Computed values of distance to the site's neighbours and change in volume per atom for point defects in crystals that contain tellurium

The table lists the distance to the site's neighbours and change in volume per atom of 14 point defects in crystals that contain tellurium, as calculated with PET-MAD-S 1.6+D3(BJ) in UPET.

```
crystal      crystal structure                      defect  mean distance to neighbours (Å)  change in volume (%)
Cs2Te5                    Cmcm                      25% Ba                             3.74                 −5.08
WTeSe                   P6_3mc  Cl-doped, cell of 24 atoms                             2.52                 −0.43
BiSb3Te4Se2                R3m                    16.7% Sn                             2.99                 −0.63
BiTe                     P-3m1  As-doped, cell of 36 atoms                             3.03                 −1.22
GaCuTe2                  I-42d  Ge-doped, cell of 32 atoms                             2.68                  0.51
ZnTe                  wurtzite  Sn-doped, cell of 36 atoms                             2.92                  2.54
Mo4Te3Se2S3                 Cm   I-doped, cell of 24 atoms                             2.77                  0.29
InSb3Te3Se3                R3m                    16.7% Sn                             2.92                 −0.88
BiSb3Te5Se                 R3m   I-doped, cell of 40 atoms                             3.22                  1.41
Sb2TeSe2                  R-3m                    12.5% Mg                             2.90                 −2.48
WMoTeS3                   P3m1   P-doped, cell of 36 atoms                             2.42                  0.25
MgAg2SnTe4               I-42m  Zn-doped, cell of 40 atoms                             2.66                 −0.82
CdHg3Te4                  Pmm2  Ga-doped, cell of 32 atoms                             2.67                 −0.70
MgCd4Te2Se3                 Cm  Li-doped, cell of 30 atoms                             2.58                 −1.40
```

Knowing the change in volume per atom of a crystal in this table gives no clear indication of its distance to the site's neighbours. The largest distance to the site's neighbours in the table belongs to Cs2Te5 with 25% Ba, at 3.74 Å, and the smallest to P-doped WMoTeS3, at 2.42 Å.